Calculated electron affinity and mean nearest-neighbour distance of sheets that contain iodine

For 19 sheets that contain iodine, the electron affinity and mean nearest-neighbour distance were calculated with PBEsol, using SIESTA. The results are given in the table below.

```
crystal	electron affinity (eV)	mean nearest-neighbour distance (Å)
BiI3	3.93	3.094
GeSnI2F2	4.72	2.685
SnPbI4	3.80	3.192
BiSbI6	3.94	3.046
NiI2	4.85	2.712
Mg4IBr7	2.24	2.709
SnPbI2Br2	4.14	3.074
ScSbI6	3.89	2.895
NbS2I2	4.05	2.493
ZrTe2I2	4.28	2.854
LiAlI4	4.28	2.779
BiIO	5.01	2.698
MgI2	2.74	2.933
SnPbI6	5.39	2.941
LaTe2I2	4.66	2.966
HfTe2I2	4.20	2.837
Mg4I3Br5	2.42	2.752
SbAsI6	4.00	2.902
YTe2I2	4.55	2.870
```

In this set of crystals, the electron affinity does not follow the mean nearest-neighbour distance in any recognizable way. Of all crystals listed, SnPbI6 has the largest electron affinity (5.39 eV), while Mg4IBr7 has the smallest (2.24 eV). Among the crystals listed, 3 contain magnesium. Their mean electron affinity is 2.47 eV, compared with 4.36 eV for the rest.